### Effective electron mass, band gap and effective hole mass, computed for crystals of three elements

We calculated effective electron mass, band gap and effective hole mass for 14 crystals of three elements with RPBE, using Quantum ESPRESSO, and put the results in the table below. Before any of this, the crystal structures were relaxed using PBEsol. The mean atomic mass follows directly from the chemical formula, so no calculation was needed for it.

| crystal | structure | electron mass (mₑ) | band gap (eV) | mean atomic mass (u) | hole mass (mₑ) |
|---|---|---|---|---|---|
| Al5As4P | R3m | 0.329 | 1.47 | 47 | 0.29 |
| Zn4CdS5 | R3m | 0.186 | 1.82 | 53 | 0.58 |
| Al2SbAs | Pmn2_1 | 0.362 | 0.94 | 63 | 0.34 |
| TaGaC2 | P6_3mc | 0.592 | 0.57 | 69 | 3.48 |
| Al2GaAs3 | I-4m2 | 0.104 | 1.38 | 58 | 0.19 |
| Mg3Te2Se | P3m1 | 0.208 | 2.05 | 68 | 0.48 |
| Hf2SN2 | P6_3/mmc | 0.445 | 1.04 | 83 | 0.45 |
| ScInO3 | R-3 | 0.473 | 3.48 | 42 | 1.90 |
| Si3SnC4 | Pmm2 | 0.297 | 0.99 | 31 | 0.63 |
| Zr2HfO6 | P-3m1 | 0.920 | 3.55 | 51 | 0.72 |
| Al2GaSb3 | I-4m2 | 0.079 | 0.82 | 81 | 0.13 |
| In2PBr | Pmn2_1 | 0.376 | 0.97 | 85 | 0.42 |
| Mg2Zn3O5 | Imm2 | 0.266 | 1.61 | 32 | 1.23 |
| Sr3ReH7 | P6_3/mmc | 1.009 | 1.01 | 41 | 2.27 |

Roughly speaking, crystals with a larger effective hole mass tend to have a larger effective electron mass too. Mg2Zn3O5 and Hf2SN2 don't follow the trend. The effective hole mass of Mg2Zn3O5 is 1.23 mₑ, that of Hf2SN2 0.45 mₑ, yet Mg2Zn3O5 has the smaller effective electron mass: 0.266 mₑ against 0.445 mₑ. Of all the crystals listed, Sr3ReH7 comes out with the largest effective electron mass, 1.009 mₑ, while Al2GaSb3 has the smallest, 0.079 mₑ. The 4 crystals that contain aluminium have a mean effective electron mass of 0.218 mₑ, the rest 0.477 mₑ.